The maximum gap near the Fermi level and maximum shift of a host atom of selected point defects in crystals that contain arsenic, as calculated

What follows is a table of maximum gap near the Fermi level and maximum shift of a host atom for 15 point defects in crystals that contain arsenic, computed with the unnamed code at the PBEsol level.

| crystal | crystal structure | defect | max. gap near the Fermi level (eV) | max. shift of a host atom (Å) |
|---|---|---|---|---|
| Al4GaSbAs4 | R3m | Ga-on-Al antisite (site 3 of 4), cell of 40 atoms | 0.42 | 0.01 |
| LuInAsCl | – | Cl vacancy, sheet, cell of 35 atoms | 0.86 | 0.02 |
| Ga5As4P | Imm2 | P-on-As antisite (site 2 of 2), cell of 30 atoms | 0.69 | 0.07 |
| GaInAsP | Pmm2 | As-on-P antisite, cell of 32 atoms | 0.25 | 0.07 |
| Al5Ga2InAs2P6 | P1 | Cu interstitial, cell of 33 atoms | 0.59 | 0.13 |
| Al3InAs3P | Pm | In-on-Al antisite (next to 4 As), cell of 32 atoms | 1.28 | 0.14 |
| Ga3As2P | Imm2 | As-on-Ga antisite (next to 2 As and 2 P), cell of 30 atoms | 0.55 | 0.20 |
| Al4As3P | Amm2 | Al interstitial, cell of 65 atoms | 0.49 | 0.22 |
| GaAs | Cmc2_1 | Ga vacancy, +1% biaxial strain in the (10-10) plane, cell of 31 atoms | 0.24 | 0.30 |
| Ga7InAs8 | Cm | Ga vacancy (site 6 of 7), cell of 31 atoms | 0.22 | 0.31 |
| CsAs4F13 | I-4 | F vacancy (site 4 of 4), cell of 35 atoms | 2.37 | 0.38 |
| Al4Ga4As3P5 | Cm | H interstitial, cell of 33 atoms | 0.86 | 0.40 |
| AlGa4SbAs4 | Cm | H interstitial, cell of 31 atoms | 0.33 | 0.49 |
| Al2AsP | Pmn2_1 | H interstitial, cell of 33 atoms | 0.88 | 0.70 |
| Al2Ga3Sb4As | Imm2 | Sb vacancy (site 1 of 4), cell of 49 atoms | 0.41 | 0.73 |

In this table, the maximum shift of a host atom and the maximum gap near the Fermi level show no clear relation to each other. Taken together, the 5 crystals in the table that contain indium reach a mean maximum shift of a host atom of 0.13 Å, while the others average 0.35 Å. Of all entries, the Sb vacancy in Al2Ga3Sb4As has the largest maximum shift of a host atom, at 0.73 Å, while the Ga-on-Al antisite in Al4GaSbAs4 has the smallest maximum shift of a host atom, at 0.01 Å.